Using MACE-MPA-0 as implemented in MACE, the density, formation energy and volume per atom were calculated for 20 crystals that contain cadmium. The results are shown below. Unlike the other columns, the mean atomic mass comes straight from the formula and not from the calculations.

\begin{tabular}{lrrrr}
\hline
crystal & mean atomic mass (u) & density (g/cm³) & formation energy (eV/atom) & volume per atom (Å³) \\
\hline
MgCd5Te6 (Pm) & 112.66 & 5.13 & -0.5591 & 36.500 \\
Ca3MgCdO5 (Imm2) & 33.69 & 4.26 & -2.6104 & 13.128 \\
CdHgSbCl (P3m1) & 117.55 & 5.54 & -0.2739 & 35.255 \\
MgCr4CdSe8 (F-43m) & 69.75 & 5.09 & -0.6480 & 22.742 \\
Zn4Cd2TeSe2S3 (Cm) & 72.34 & 4.85 & -0.6336 & 24.745 \\
MnCd3Te4 (Pmm2) & 112.82 & 5.23 & -0.4092 & 35.817 \\
ZnCd2Se2S (I-4m2) & 80.03 & 4.99 & -0.6620 & 26.654 \\
BeCdPb2As4 (I-42m) & 104.44 & 6.46 & 0.0243 & 26.830 \\
ZnCd5O6 (C2/m) & 60.29 & 7.68 & -1.1752 & 13.032 \\
Ti3CdNi3Si2 (Amm2) & 54.25 & 6.40 & -0.4809 & 14.066 \\
TiCd (CsCl type) & 80.14 & 7.03 & 0.0934 & 18.940 \\
Cr4CdFeS8 (F-43m) & 45.19 & 4.02 & -0.6083 & 18.671 \\
CdCuSn2O6 (R3) & 50.94 & 6.70 & -1.3885 & 12.623 \\
BaCaCd2O4 (P4/mmm) & 58.28 & 5.85 & -1.8335 & 16.548 \\
CdPbTe2O6 (Pm) & 67.08 & 6.58 & -1.2035 & 16.916 \\
NaCd3 (Fm-3m) & 90.06 & 6.41 & -0.0868 & 23.322 \\
InCd2P (Cmcm) & 92.65 & 5.93 & 0.0633 & 25.951 \\
Zn3CdS4 (Amm2) & 54.60 & 4.19 & -0.7527 & 21.638 \\
HfCdCu2O4 (C2/m) & 60.25 & 6.77 & -1.8295 & 14.779 \\
CdSnSb2 (I-42d) & 118.66 & 5.49 & -0.0367 & 35.896 \\
\hline
\end{tabular}

The largest volume per atom in the table is that of MgCd5Te6, at 36.500 Å³. At the other end stands CdCuSn2O6, with 12.623 Å³. Crystals with a higher mean atomic mass mostly have a larger volume per atom as well. Check ZnCd5O6 and Cr4CdFeS8 for yourself. ZnCd5O6 has the higher mean atomic mass (60.29 u, against 45.19 u for Cr4CdFeS8), yet its volume per atom (13.032 Å³) is smaller than that of Cr4CdFeS8 (18.671 Å³). Another exception is found when we compare CdPbTe2O6 with Zn3CdS4. The mean atomic mass of CdPbTe2O6 is higher, 67.08 u against 54.60 u, but its volume per atom is smaller: 16.916 Å³ for CdPbTe2O6 and 21.638 Å³ for Zn3CdS4. Of the crystals in the table, 6 contain oxygen. Their mean volume per atom is 14.504 Å³, compared with 26.216 Å³ for all the others.